### Results of a calculation of mean nearest-neighbour distance and surface energy for films with (11-20) faces that contain carbon

Collected here are the mean nearest-neighbour distance and surface energy of 11 films with (11-20) faces that contain carbon. None of the values is taken from experiment, since each was obtained in a PET-MAD-S 1.6 calculation with UPET.

```json
[
  {"crystal": "SiC2(11-20)", "crystal structure": "P3m1", "film": "4.4 Å", "mean nearest-neighbour distance (Å)": 1.6375, "surface energy (J/m²)": 2.278},
  {"crystal": "WSiC2(11-20)", "crystal structure": "P6_3mc", "film": "6.2 Å", "mean nearest-neighbour distance (Å)": 1.8683, "surface energy (J/m²)": 2.275},
  {"crystal": "Al2Ga2C3(11-20)", "crystal structure": "R-3m", "film": "5.0 Å", "mean nearest-neighbour distance (Å)": 1.9462, "surface energy (J/m²)": 1.905},
  {"crystal": "GePbC(11-20)", "crystal structure": "P-3m1", "film": "3.9 Å", "mean nearest-neighbour distance (Å)": 1.9646, "surface energy (J/m²)": 0.888},
  {"crystal": "Ti2C(11-20)", "crystal structure": "R-3m", "film": "4.6 Å", "mean nearest-neighbour distance (Å)": 2.0418, "surface energy (J/m²)": 3.169},
  {"crystal": "Ti2CN(11-20)", "crystal structure": "R-3m", "film": "9.0 Å", "mean nearest-neighbour distance (Å)": 2.0463, "surface energy (J/m²)": 3.541},
  {"crystal": "TiTaCN(11-20)", "crystal structure": "R3m", "film": "4.6 Å", "mean nearest-neighbour distance (Å)": 2.1046, "surface energy (J/m²)": 3.513},
  {"crystal": "Hf2Ti2CN3(11-20)", "crystal structure": "R-3m", "film": "4.7 Å", "mean nearest-neighbour distance (Å)": 2.1243, "surface energy (J/m²)": 3.387},
  {"crystal": "Hf4CN3(11-20)", "crystal structure": "R-3m", "film": "4.8 Å", "mean nearest-neighbour distance (Å)": 2.2037, "surface energy (J/m²)": 3.291},
  {"crystal": "Ge4SnC(11-20)", "crystal structure": "P3m1", "film": "5.9 Å", "mean nearest-neighbour distance (Å)": 2.2396, "surface energy (J/m²)": 0.408},
  {"crystal": "TiNbInC(11-20)", "crystal structure": "P-6m2", "film": "4.7 Å", "mean nearest-neighbour distance (Å)": 2.2786, "surface energy (J/m²)": 2.307}
]
```

Sorting the crystals by surface energy does not bring their mean nearest-neighbour distance into any recognizable order. Within the table, TiNbInC(11-20) has the largest mean nearest-neighbour distance, at 2.2786 Å, while SiC2(11-20) has the smallest, at 1.6375 Å. The comparison of SiC2(11-20) with TiNbInC(11-20) shows that a similar surface energy (2.278 J/m² and 2.307 J/m²) can go along with a distinctly different mean nearest-neighbour distance (1.6375 Å and 2.2786 Å).